Data for crystals of space group Fm-3m: density of states near the Fermi level and net spin moment per atom

This table holds calculated density of states near the Fermi level and net spin moment per atom for 7 crystals of space group Fm-3m. I ran the calculations in VASP at the LDA level. For the structures I relied on a prior relaxation with PBE. The mean atomic mass is listed for reference and follows from the formula alone.

| crystal | DOS within 0.2 eV of the Fermi level (states/eV per atom) | mean atomic mass (u) | net moment per atom (μB) |
|---|---|---|---|
| Fe8CN | 1.167 | 47.3 | 1.498 |
| AlFe3 | 0.977 | 48.6 | 1.425 |
| Fe3Si | 0.973 | 48.9 | 1.154 |
| Ni8CN | 1.636 | 49.6 | 0.221 |
| La2CoSnO6 | 0.196 | 55.1 | 0.012 |
| Ba2NbRuO6 | 0.390 | 56.5 | 0.100 |
| Ba2InReO6 | 0.431 | 67.2 | 0.200 |

As a rule, the mean atomic mass falls as the net spin moment per atom rises in this table, though not in every case. I note Ba2InReO6 and La2CoSnO6 as one departure from the rule. The net spin moment per atom of Ba2InReO6 (0.200 μB) is larger than that of La2CoSnO6 (0.012 μB), and still its mean atomic mass, 67.2 u, is higher than 55.1 u. The net spin moment per atom ranges from 0.012 μB for La2CoSnO6 to 1.498 μB for Fe8CN.